### Crystals that contain aluminium and their lattice thermal conductivity at 300 K and Debye temperature

Below are 12 crystals that contain aluminium. The columns give their lattice thermal conductivity at 300 K and Debye temperature. These values come from PBEsol calculations in VASP 6.6.1.

| crystal | structure | lattice thermal conductivity at 300 K (W/(m K)) | elastic Debye temperature (K) |
|---|---|---|---|
| GaAlN2 | I-42d | 90.30 | 726.0 |
| Al2GaAs3 | I-4m2 | 35.68 | 361.7 |
| AlIn2BiAs2 | Cm | 5.30 | 217.9 |
| Al3P2N | Cmc2_1 | 45.73 | 603.8 |
| CsAlC2O6 | R-3 | 3.24 | 426.0 |
| Al2Se3 | R-3c | 6.02 | 359.8 |
| AlGa2N3 | I-4m2 | 113.16 | 682.3 |
| Al6SbAs3P2 | P3m1 | 23.29 | 385.5 |
| AlIn3P4 | P3m1 | 30.84 | 324.9 |
| MgAl2GeN4 | I-4 | 81.84 | 759.8 |
| Al3InSb2As2 | P-4m2 | 20.29 | 286.6 |
| Al3InP4 | P-43m | 29.50 | 437.9 |

Crystals with a higher Debye temperature mostly have a higher lattice thermal conductivity at 300 K as well. This is a tendency, not a strict rule. Compare CsAlC2O6 with AlIn3P4. The Debye temperature is higher for CsAlC2O6, at 426.0 K against 324.9 K. The lattice thermal conductivity at 300 K of CsAlC2O6, 3.24 W/(m K), is nevertheless lower than that of AlIn3P4, 30.84 W/(m K). MgAl2GeN4 has the highest Debye temperature in the table, at 759.8 K. AlIn2BiAs2 has the lowest, at 217.9 K. Among the crystals here, 4 contain nitrogen. For these, the Debye temperature averages 693.0 K. For all others it averages 350.0 K.